For 9 crystals of space group P2/m that contain tellurium, the lattice parameter a, density of states near the Fermi level and formation energy listed here were calculated with PBE+D3(BJ), using GPAW.

| crystal | a (Å) | DOS within 0.2 eV of the Fermi level (states/eV per atom) | formation energy (eV/atom) |
|---|---|---|---|
| VPtTe4 | 5.624 | 0.58 | -0.277 |
| NbPtTe4 | 5.744 | 0.64 | -0.250 |
| PtSnTe4 | 5.364 | 0.37 | -0.275 |
| TaPtTe4 | 5.801 | 0.60 | -0.213 |
| NbSnTe2Se2 | 6.106 | 0.42 | -0.389 |
| ZrSnTe4 | 6.328 | 0.46 | -0.458 |
| HfTaTe2S2 | 6.193 | 0.49 | -0.953 |
| ZrTiTe2Se2 | 6.265 | 0.30 | -1.002 |
| HfTaTe4 | 6.498 | 0.51 | -0.557 |

As a rule, the lattice parameter a tends to be smaller where the formation energy is higher. For TaPtTe4, the formation energy of -0.213 eV/atom exceeds the -0.277 eV/atom of VPtTe4, yet its lattice parameter a is larger, 5.801 Å against 5.624 Å, contrary to the trend. ZrSnTe4 and HfTaTe2S2 likewise run against the tendency, since ZrSnTe4 combines a higher formation energy (-0.458 eV/atom versus -0.953 eV/atom for HfTaTe2S2) with a lattice parameter a of 6.328 Å, which is larger than the 6.193 Å found for HfTaTe2S2. Averaged over the 4 crystals that contain platinum, the lattice parameter a comes to 5.633 Å, while the others average 6.278 Å. Going down the group in the series VPtTe4 5.624 Å, NbPtTe4 5.744 Å, TaPtTe4 5.801 Å, the lattice parameter a increases throughout. The lattice parameter a ranges from 5.364 Å for PtSnTe4 to 6.498 Å for HfTaTe4.